Minimum optical phonon frequency, shear modulus, volume per atom and bulk modulus for a set of crystals that contain boron

For 17 crystals that contain boron, the minimum optical phonon frequency, shear modulus, volume per atom and bulk modulus were calculated in tblite 0.8.0 at the GFN1-xTB level and are listed below.

| crystal | structure | min. optical phonon at Γ (cm⁻¹) | shear modulus (GPa) | volume per atom (Å³) | bulk modulus (GPa) |
|---|---|---|---|---|---|
| B2AsP | P-4m2 | 219 | 131.3 | 12.53 | 157.4 |
| B5As2P3 | C2 | 213 | 132.5 | 12.40 | 158.2 |
| InB3N4 | P-43m | 252 | 123.6 | 8.20 | 249.2 |
| B4SbAsP2 | R3m | 82 | 115.6 | 13.36 | 149.3 |
| AlB3AsP3 | P3m1 | 68 | 79.0 | 14.48 | 121.1 |
| B2PN | R3m | 281 | 170.8 | 8.97 | 213.7 |
| AlB5P6 | P-6m2 | -468 | 23.3 | 17.72 | 61.7 |
| InB3P4 | I-42m | 108 | 62.5 | 15.18 | 120.2 |
| B5P3N2 | Imm2 | 235 | 181.7 | 9.33 | 220.5 |
| B3AsP2 | Cmc2_1 | 127 | 135.0 | 12.34 | 159.1 |
| B2PN | I-42d | 378 | 205.2 | 8.68 | 243.2 |
| B6AsP5 | Cm | 162 | 133.8 | 12.15 | 160.8 |
| GaB3P2N2 | Cm | 147 | 79.8 | 10.72 | 158.1 |
| B5SbAsP3 | R3m | 81 | 119.3 | 13.06 | 154.1 |
| InB5As3N3 | Cm | 87 | 55.5 | 11.75 | 125.9 |
| B4SbAsP2 | Cm | 114 | 116.4 | 13.32 | 149.2 |
| AlB5As2P4 | P3m1 | 59 | 85.6 | 13.89 | 128.2 |

Of all entries, AlB5P6 has the largest volume per atom at 17.72 Å³, while InB3N4 has the smallest at 8.20 Å³. By and large, bulk modulus decreases as volume per atom increases across these crystals.

One exception: B2AsP has the larger volume per atom (12.53 Å³ against 11.75 Å³ for InB5As3N3), yet its bulk modulus (157.4 GPa) is higher than that of InB5As3N3 (125.9 GPa). Splitting the table, the 6 crystals that contain nitrogen average 9.61 Å³ in volume per atom, while the remaining ones average 13.68 Å³.

Negative entries in the phonon frequency table denote imaginary frequencies. Any such entry means the structure is not stable in this form.